**Overview of crystals of space group I-4m2 with calculated maximum atomic spin moments**

The table lists the maximum atomic spin moments of 11 crystals of space group I-4m2, calculated with PBEsol in VASP 6.6.1. The crystal structures come from a prior relaxation with PBE. We take the mean atomic mass from the formula, not from the calculations.

| crystal | max. spin moment of an atom (μB) | mean atomic mass (u) |
|---|---|---|
| FeNiB2 | 1.085 | 34 |
| NbFeO4 | 3.722 | 35 |
| LaFePtGe2 | 2.241 | 107 |
| TaFeO4 | 3.736 | 50 |
| CeCuAgGe2 | 0.718 | 91 |
| VFeO4 | 3.456 | 28 |
| CaCdCoAs2 | 1.338 | 72 |
| ZrTaCoSi2 | 1.083 | 77 |
| Hf2TiNbO8 | 0.459 | 52 |
| CaCoAgAs2 | 1.166 | 71 |
| TiTaO4 | 0.639 | 49 |

Hf2TiNbO8 marks the lower end of the maximum atomic spin moment values with 0.459 μB, and TaFeO4 the upper end with 3.736 μB. The maximum atomic spin moment does not follow the mean atomic mass in any clear way here. Averaged over the 5 crystals that contain iron, the maximum atomic spin moment is 2.848 μB, compared with 0.900 μB for the rest.